**Calculated elastic constant C11 and Young's modulus for crystals that contain copper**

The table below lists the elastic constant C11 and Young's modulus of 9 crystals that contain copper, all calculated with PET-OMat-S in UPET.

```
crystal              C11 (GPa)  Young's modulus (GPa)
CuRh (WC type)           311.1                  184.7
Co2NiCu (P3m1)           298.4                  204.7
AlCoCuPt (P4mm)          196.5                  152.5
CoCu3 (Cu3Au type)       182.2                  140.8
In3Ni6Cu2Ag (P-6m2)      172.9                  108.5
Ti3NbCu2 (P4/mmm)        137.9                   64.7
CuRhSbAs (P3m1)          129.6                   51.8
CoCu2Au3Sn6 (P-3m1)       99.3                   62.9
BaGaCuH6 (F-43m)          64.9                   55.9
```

Looking down the column, Co2NiCu has the highest Young's modulus in the table (204.7 GPa), while CuRhSbAs has the lowest (51.8 GPa). Next, compare Young's modulus and elastic constant C11. In this table, a higher Young's modulus usually goes along with a higher elastic constant C11. Looking closely, Co2NiCu and CuRh do not fit the pattern. The Young's modulus is 204.7 GPa for Co2NiCu and 184.7 GPa for CuRh, while the elastic constant C11 is 298.4 GPa for Co2NiCu and 311.1 GPa for CuRh, so the elastic constant C11 of Co2NiCu is lower.